Elastic constant C13, shear modulus, elastic constant C33 and minimum optical phonon frequency of crystals that contain titanium

The table below lists the elastic constant C13, shear modulus, elastic constant C33 and minimum optical phonon frequency of 12 crystals that contain titanium, all calculated with SevenNet-l3i5 in SevenNet 0.13.0.

\begin{tabular}{lrrrrr}
\hline
crystal & structure & C13 (GPa) & shear modulus (GPa) & C33 (GPa) & min. optical phonon at Γ (cm⁻¹) \\
\hline
Ti3Ni2 & P-3m1 & 81 & 23.9 & 118.66 & 119 \\
Ti2SnPbO6 & R-3 & 37 & 30.8 & 120.78 & -49 \\
TiGaCu6 & P4/mmm & 132 & 32.9 & 160.21 & 107 \\
Ba2TiTaO6 & P4/mmm & 88 & 88.5 & 238.66 & 89 \\
Hf3Ti3Si2C4 & P3m1 & 120 & 102.8 & 269.83 & 53 \\
Ti3Nb3Si2C4 & P3m1 & 136 & 97.9 & 270.33 & 62 \\
Ba3TiSn2O9 & P-3m1 & 82 & 92.4 & 278.36 & 91 \\
Ti2Nb3VN6 & P3m1 & 233 & 80.2 & 362.59 & 72 \\
Hf2TiCN2 & P3m1 & 143 & 131.8 & 369.43 & 92 \\
ZrHfTiN3 & P3m1 & 190 & 123.8 & 407.09 & 110 \\
TiRuCN & P4/mmm & 171 & 65.7 & 560.72 & -240 \\
Ti2NbMoN4 & P3m1 & 155 & 114.7 & 614.88 & 78 \\
\hline
\end{tabular}

We looked for a connection between the minimum optical phonon frequency and the elastic constant C33 in these data, but there is no clear one.

The phonon table uses negative numbers for imaginary frequencies. Any such value shows that this form of the structure is not stable.